Calculated values of elastic constant C12 and minimum optical phonon frequency: crystals that contain nickel

The following values of elastic constant C12 and minimum optical phonon frequency for 14 crystals that contain nickel are calculated, not measured. The calculations used PET-OMat-S as implemented in UPET 0.3.1.

```
crystal             C12 (GPa)  min. optical phonon at Γ (cm⁻¹)
Co2NiPtAs2 (P-62m)     248.51                              -54
Ni3PtMo4 (P4/mmm)      208.37                              110
Ni3Ir3Si2Ge (P-6)      170.27                               71
GaNiO3 (R-3)           160.92                              157
Fe2Ni9Pt (P4/mmm)      149.22                               93
TaAlCoNi (P4mm)        146.60                              134
Fe4Ni2Pt (R-3m)        144.09                               89
Ni2AgSn (F-43m)        136.12                              126
Fe3Co2Ni (P-3m1)       131.50                              100
Ni4AgPdSn2 (R3m)       129.46                               29
Ni3Ag2P (R-3m)         103.90                               84
Al4NiRu (R-3m)          90.18                               95
FeNiTe2 (P-3m1)         83.20                               89
NiAgPI (R3m)            44.11                               22
```

GaNiO3 has the highest minimum optical phonon frequency in the table, at 157 cm⁻¹, while Co2NiPtAs2 has the lowest, at -54 cm⁻¹. Within this set, the minimum optical phonon frequency and the elastic constant C12 vary largely independently of each other. Convention used here: a negative phonon frequency is an imaginary one. A structure with such a frequency is not stable in this form.